This memo reports density and elastic constant C12 for 12 crystals of space group I-4m2. All values come from PBEsol calculations in the unnamed plane-wave code.

| crystal | density (g/cm³) | C12 (GPa) |
|---|---|---|
| Ga3Sb2As | 5.5 | 22 |
| Si4GeC5 | 3.8 | 24 |
| In5Bi2P3 | 6.0 | 26 |
| Si4SnC5 | 4.3 | 31 |
| Si4PbC5 | 5.4 | 33 |
| Zn5Se2S3 | 4.7 | 35 |
| Cd3Hg2SeS4 | 6.1 | 38 |
| LaTaSi2O8 | 5.9 | 52 |
| TiTa2NbC4 | 10.7 | 121 |
| ZrTiNb2N4 | 7.5 | 134 |
| NbAl2Ni | 5.9 | 161 |
| NbAlAgRu | 8.8 | 217 |

NbAlAgRu tops the table in elastic constant C12 with 217 GPa. Ga3Sb2As sits at the bottom with 22 GPa. In general, where the elastic constant C12 is higher, the density is higher too.

Compare Si4SnC5 and Ga3Sb2As. The elastic constant C12 of Si4SnC5 is higher, 31 GPa against 22 GPa, yet its density of 4.3 g/cm³ is lower than the 5.5 g/cm³ of Ga3Sb2As. Down the group, the elastic constant C12 grows steadily: Si4GeC5 24 GPa, Si4SnC5 31 GPa, Si4PbC5 33 GPa.